# Progress table: band gap and volume per atom of crystals that contain cadmium

This report covers 9 crystals that contain cadmium. For each of them I calculated the band gap and volume per atom with LDA in SIESTA 5.4.2, and the table gives the values.

```
crystal,band gap (eV),volume per atom (Å³)
CdPb5Se2S4 (Amm2),0.0,24.856
Zn2Cd4SeS5 (P3m1),0.8,22.838
Cd3SeS2 (P-3m1),0.0,19.989
ZnCdSe2 (R-3m),0.0,19.894
CdAu3Sn (P3m1),0.0,19.886
CdAu3 (Cu3Au type),0.0,16.947
ZnCd3Pt3Sn (Pmm2),0.0,16.731
CdSn5O6 (Cm),0.4,16.648
CdN4 (C2/m),0.0,10.522
```

The values of band gap do not follow the volume per atom in any obvious way. CdPb5Se2S4 comes out with the largest volume per atom in the table, 24.856 Å³, while the smallest volume per atom, 10.522 Å³, belongs to CdN4. I split the table: the mean volume per atom is 22.561 Å³ for the 3 crystals that contain sulfur and 16.771 Å³ for the remaining ones. The volume per atom of ZnCd3Pt3Sn, 16.731 Å³, is close to that of CdSn5O6, 16.648 Å³. The band gap is not, since I get 0.0 eV and 0.4 eV.